Using VASP at the PBEsol level, the ionisation energy, minimum direct gap, mean nearest-neighbour distance and electron affinity were worked out for 9 films that contain oxygen, as the table shows.

\begin{tabular}{lrrrrrr}
\hline
crystal & crystal structure & film & ionisation energy (eV) & minimum direct gap (eV) & mean nearest-neighbour distance (Å) & electron affinity (eV) \\
\hline
Ag2CO3(001) & P2\_1/m & 14.8 Å & 6.195 & 0.87 & 1.57 & 5.39 \\
MgZnO2(010) & Pmmn & 8.5 Å & 5.224 & 2.35 & 2.10 & 2.98 \\
HfWN2O2(010) & Pc & 5.0 Å & 7.409 & 2.37 & 1.90 & 5.04 \\
PbSbAsO6(11-20) & P312 & 10.3 Å & 7.185 & 2.48 & 1.91 & 4.71 \\
MgSiO3(100) & – & 10 Å, Si at the surface & 6.519 & 3.19 & 1.77 & 3.34 \\
BaTa2O6(100) & Pbam & 6.1 Å & 5.686 & 3.43 & 1.99 & 2.87 \\
BaGeO3(001) & P2\_12\_12\_1 & 12.8 Å & 5.300 & 3.54 & 1.92 & 1.81 \\
CaCdS2O8(010) & Amm2 & 6.9 Å & 7.615 & 3.92 & 1.62 & 3.76 \\
BeO(11-20) & wurtzite & 8.1 Å & 7.369 & 6.05 & 1.59 & 1.32 \\
\hline
\end{tabular}

The electron affinity and the minimum direct gap tended to move in opposite directions in this table. One exception was PbSbAsO6(11-20) compared with MgZnO2(010). Its electron affinity was larger, at 4.71 eV versus 2.98 eV, but its minimum direct gap, at 2.48 eV, was larger than the 2.35 eV of MgZnO2(010). A similar departure appeared when CaCdS2O8(010) was set beside BaTa2O6(100). Although the electron affinity of CaCdS2O8(010) was larger, at 3.76 eV to 2.87 eV, its minimum direct gap was larger, at 3.92 eV against 3.43 eV. Among these crystals, Ag2CO3(001) had the largest electron affinity, at 5.39 eV, and BeO(11-20) the smallest, at 1.32 eV.